The table below holds 13 crystals of the CsCl type. Its columns give the shear modulus and entropy at 298 K. The values come from calculations with PET-OMAD-S in UPET.

| crystal | shear modulus (GPa) | entropy at 298 K (J/(K·mol of atoms)) |
|---|---|---|
| FeSi | 125 | 19.77 |
| BeCu | 68 | 23.00 |
| ScIr | 64 | 31.84 |
| InNi | 39 | 40.16 |
| VCr | 37 | 25.10 |
| ZrZn | 34 | 36.38 |
| GaNi | 28 | 36.34 |
| ZnAu | 20 | 47.33 |
| TaNb | 20 | 40.73 |
| SrCd | 17 | 50.55 |
| LiTl | 16 | 41.46 |
| LiAg | 14 | 33.56 |
| BaLi | 6 | 46.55 |

A higher shear modulus usually means a lower entropy at 298 K in this table. The link is a tendency, not an exact one. Compare ZnAu with LiAg. The shear modulus of ZnAu is higher, 20 GPa against 14 GPa. But the entropy at 298 K of ZnAu is higher, 47.33 J/(K·mol of atoms) against 33.56 J/(K·mol of atoms). The range of the entropy at 298 K runs from 19.77 J/(K·mol of atoms) for FeSi to 50.55 J/(K·mol of atoms) for SrCd.